For 13 films with (010) faces, density of states near the Fermi level and work function were calculated with PBE using SIESTA. The results are tabulated below. Structural relaxation preceded these calculations and was done with PBEsol.

```
crystal,crystal structure,film,DOS within 0.2 eV of the Fermi level (states/eV per atom),work function (eV)
TiSi2(010),Fddd,6.1 Å,0.6,4.5
Ni8PtSi2Ge(010),–,"10 Å, Pt at the surface",0.7,4.4
Ni8Si2GeSn(010),–,"10 Å, Sn at the surface",0.6,4.1
NbMo(010),Cmmm,18.2 Å,0.8,4.1
Ta3CN2(010),Amm2,18.3 Å,0.3,4.1
TiSi(010),Pnma,7.3 Å,0.7,3.7
TiMo3CN(010),Imm2,8.5 Å,0.7,3.7
TaNb2CN2(010),Imm2,8.8 Å,0.4,2.9
AlCo3B2(010),–,"11 Å, Al at the surface",0.7,2.9
ZrTiN2(010),Pmmn,8.8 Å,0.4,2.2
Zr6CN5(010),Cmmm,6.9 Å,0.3,2.1
Zr3Hf2C2N3(010),Immm,4.6 Å,0.3,2.1
LaAu(010),Cmcm,11.4 Å,1.0,1.9
```

There is no evident relation between the density of states near the Fermi level and the work function among the crystals listed. The 3 crystals that contain zirconium have a mean work function of 2.1 eV, the others one of 3.6 eV.